## Crystals of space group Pm that contain oxygen: band gap and mean nearest-neighbour distance

For 7 crystals of space group Pm that contain oxygen I calculated the band gap and mean nearest-neighbour distance with r2SCAN, running the calculations in VASP. The table lists the results. Note on the mean atomic mass: it is derived from the formula, not from the calculations.

<table>
<tr><th>crystal</th><th>band gap (eV)</th><th>mean atomic mass (u)</th><th>mean nearest-neighbour distance (Å)</th></tr>
<tr><td>ZrHfSi2O8</td><td>4.775</td><td>37.82</td><td>1.733</td></tr>
<tr><td>ZrHfGe2O8</td><td>4.455</td><td>45.25</td><td>1.836</td></tr>
<tr><td>HfTi2Pb3O9</td><td>2.410</td><td>69.32</td><td>2.028</td></tr>
<tr><td>ZrHfSn2O8</td><td>3.580</td><td>52.93</td><td>2.037</td></tr>
<tr><td>ZrSnPb2O6</td><td>3.026</td><td>72.03</td><td>2.105</td></tr>
<tr><td>Hf2TiSnC2O2</td><td>0.000</td><td>72.45</td><td>2.105</td></tr>
<tr><td>YInO3</td><td>2.572</td><td>50.34</td><td>2.187</td></tr>
</table>

Crystals with a larger band gap mostly have a lower mean atomic mass. ZrHfSn2O8 has a larger band gap than YInO3 (3.580 eV against 2.572 eV), yet its mean atomic mass is higher (52.93 u against 50.34 u). Of the crystals in the table, 4 contain zirconium. Their mean band gap is 3.959 eV, while the others average 1.661 eV.